Calculated effective hole mass and effective electron mass of crystals of space group Cm

For 9 crystals of space group Cm we collect here the effective hole mass and effective electron mass, obtained from calculations with r2SCAN+rVV10 in VASP. These calculations start from structures previously relaxed with r2SCAN+D3(BJ). It should be kept in mind that the mean atomic mass follows from the formula alone and is not a computed result.

| crystal | hole mass (mₑ) | electron mass (mₑ) | mean atomic mass (u) |
|---|---|---|---|
| Be2BrCl3 | 3.491 | 0.596 | 34 |
| Be2Br3Cl | 3.204 | 0.554 | 49 |
| WMoTe2S2 | 1.338 | 0.536 | 100 |
| GaB4As2N3 | 0.493 | 0.526 | 30 |
| Sn3Se4S2 | 0.471 | 0.351 | 82 |
| Bi4TeSe5 | 0.336 | 0.144 | 136 |
| Sb4Te5Se | 0.167 | 0.130 | 120 |
| BiSb3Te2Se4 | 0.398 | 0.125 | 115 |
| Bi2As4Te8Se | 0.205 | 0.087 | 121 |

The effective electron mass spans a range from 0.087 mₑ for Bi2As4Te8Se to 0.596 mₑ for Be2BrCl3. The effective hole mass and the effective electron mass broadly go together: where the effective hole mass is larger, the effective electron mass is usually larger as well. A counterexample is provided by BiSb3Te2Se4 and Bi4TeSe5. With an effective hole mass of 0.398 mₑ, BiSb3Te2Se4 lies above Bi4TeSe5 at 0.336 mₑ, but its effective electron mass, at 0.125 mₑ, is smaller than the 0.144 mₑ found for Bi4TeSe5.